The table below lists the shear modulus, density and Poisson's ratio of 13 crystals of three elements. All values were calculated with PBEsol in the unnamed code.

```json
[
  {"crystal": "RbPbI3 (Cmcm)", "shear modulus (GPa)": 6.4, "density (g/cm³)": 5.264, "Poisson's ratio": 0.32},
  {"crystal": "CaHgO2 (R-3m)", "shear modulus (GPa)": 18.4, "density (g/cm³)": 6.662, "Poisson's ratio": 0.39},
  {"crystal": "ZnHgSe2 (Pna2_1)", "shear modulus (GPa)": 19.7, "density (g/cm³)": 6.947, "Poisson's ratio": 0.35},
  {"crystal": "SrCd2Ag (P4/mmm)", "shear modulus (GPa)": 19.9, "density (g/cm³)": 7.293, "Poisson's ratio": 0.31},
  {"crystal": "In2TeSe (P4/mmm)", "shear modulus (GPa)": 23.8, "density (g/cm³)": 6.713, "Poisson's ratio": 0.30},
  {"crystal": "Ge3Pb2C (P3m1)", "shear modulus (GPa)": 24.9, "density (g/cm³)": 7.388, "Poisson's ratio": 0.31},
  {"crystal": "Al4As3P (P-43m)", "shear modulus (GPa)": 41.1, "density (g/cm³)": 3.398, "Poisson's ratio": 0.27},
  {"crystal": "TiVSi (P4/nmm)", "shear modulus (GPa)": 55.1, "density (g/cm³)": 5.023, "Poisson's ratio": 0.35},
  {"crystal": "ZrCdO3 (R3c)", "shear modulus (GPa)": 66.8, "density (g/cm³)": 6.510, "Poisson's ratio": 0.33},
  {"crystal": "HfTiSi (P4/nmm)", "shear modulus (GPa)": 69.5, "density (g/cm³)": 8.418, "Poisson's ratio": 0.30},
  {"crystal": "PdPtSi2 (Pmn2_1)", "shear modulus (GPa)": 75.4, "density (g/cm³)": 10.092, "Poisson's ratio": 0.32},
  {"crystal": "WSiC2 (P6_3mc)", "shear modulus (GPa)": 114.5, "density (g/cm³)": 8.496, "Poisson's ratio": 0.29},
  {"crystal": "AlGaO3 (R32)", "shear modulus (GPa)": 119.6, "density (g/cm³)": 5.262, "Poisson's ratio": 0.28}
]
```

Among these crystals, the density is highest for PdPtSi2 and lowest for Al4As3P, with values of 10.092 g/cm³ and 3.398 g/cm³ respectively. For the crystals listed, shear modulus and density appear to be unrelated. Averaged over the 4 crystals that contain silicon, the density comes to 8.007 g/cm³, compared with 6.160 g/cm³ for the others.